# Results for crystals of three elements: net spin moments per atom

The following table holds net spin moments per atom of 16 crystals of three elements, as computed with SCAN in VASP. The structures come from an earlier relaxation with r2SCAN, a different method from the one used here. The mean atomic mass follows from the formula of each crystal and is no output of the calculations.

| crystal | structure | net moment per atom (μB) | mean atomic mass (u) |
|---|---|---|---|
| CrBO3 | R-3c | 0.600 | 22 |
| MnAl2O4 | spinel | 0.714 | 25 |
| TiCoF6 | Fm-3m | 0.375 | 28 |
| KCoF3 | P4/mmm | 0.000 | 31 |
| CrAsO4 | Cmcm | 0.500 | 32 |
| NbCrO4 | Cmcm | 0.500 | 35 |
| Co3NiSi2 | Pm | 0.372 | 49 |
| HfVO4 | Pc | 0.167 | 49 |
| CrGe2S3 | Immm | 0.667 | 49 |
| TaVO4 | Pmn2_1 | 0.333 | 49 |
| BiFeO3 | R3c | 0.000 | 63 |
| Co3NiGe2 | Pm | 0.410 | 63 |
| TlCoF3 | P4/mmm | 0.000 | 64 |
| Nb2FeCo3 | P6_3/mmc | 1.063 | 70 |
| MnCu2Sn | Cmcm | 1.006 | 75 |
| Nb2Co3Ru | P6_3/mmc | 0.746 | 77 |

In this table the mean atomic mass and the net spin moment per atom show no clear relation.